For 6 crystals of space group P31m that contain sulfur, we calculated band gap, lattice parameter c and volume per atom with LDA as implemented in VASP, and the results are collected below.

```
crystal        band gap (eV)  c (Å)  volume per atom (Å³)
Mg6Te2SeS3              1.90  6.756                  25.7
Zn6Te3Se2S              0.38  6.678                  23.8
Cd2Hg3PbSe3S3           0.26  6.823                  27.5
TaPbSeS                 0.00  9.061                  21.9
CdHg3Pb2Se3S3           0.00  6.891                  29.1
Ta3Pb3SeS5              0.00  8.915                  21.2
```

There is a clear tendency in the table for a larger band gap to come with a smaller lattice parameter c. Look at Mg6Te2SeS3 and Zn6Te3Se2S to see that the rule is not strict: Mg6Te2SeS3 has a larger band gap (1.90 eV against 0.38 eV), but a larger lattice parameter c (6.756 Å against 6.678 Å).